## Computed minimum direct gaps across crystals of space group R-3c that contain oxygen

Set: 8 crystals of space group R-3c that contain oxygen. Quantities: minimum direct gaps. Source: LDA (VWN) calculations in FLEUR. Before these calculations, the geometries were relaxed with PBEsol. Mean atomic mass comes from the formula, not from the calculations.

| crystal | minimum direct gap (eV) | mean atomic mass (u) |
|---|---|---|
| LaAlO3 | 3.980 | 42.8 |
| YAlO3 | 5.081 | 32.8 |
| LaScO3 | 3.986 | 46.4 |
| Al2O3 | 6.072 | 20.4 |
| LaLuO3 | 3.816 | 72.4 |
| TaAgO3 | 1.820 | 67.4 |
| In2O3 | 1.129 | 55.5 |
| LaYO3 | 4.231 | 55.2 |

- Top of the range in minimum direct gap: Al2O3, 6.072 eV. Bottom: In2O3, 1.129 eV.
- A larger minimum direct gap usually goes with a lower mean atomic mass in this table.
- Not all pairs follow the trend. LaLuO3 has a larger minimum direct gap than In2O3 (3.816 eV vs. 1.129 eV). Its mean atomic mass is higher, though: 72.4 u vs. 55.5 u.
- One more exception concerns LaYO3 and LaAlO3. The minimum direct gap is 4.231 eV for LaYO3 and 3.980 eV for LaAlO3, so it is larger for LaYO3. The mean atomic mass is 55.2 u for LaYO3 and 42.8 u for LaAlO3. So LaYO3 has the higher mean atomic mass here as well.
- Group 1: the 3 crystals that contain aluminium, mean minimum direct gap 5.044 eV. Group 2: all others, mean minimum direct gap 2.996 eV.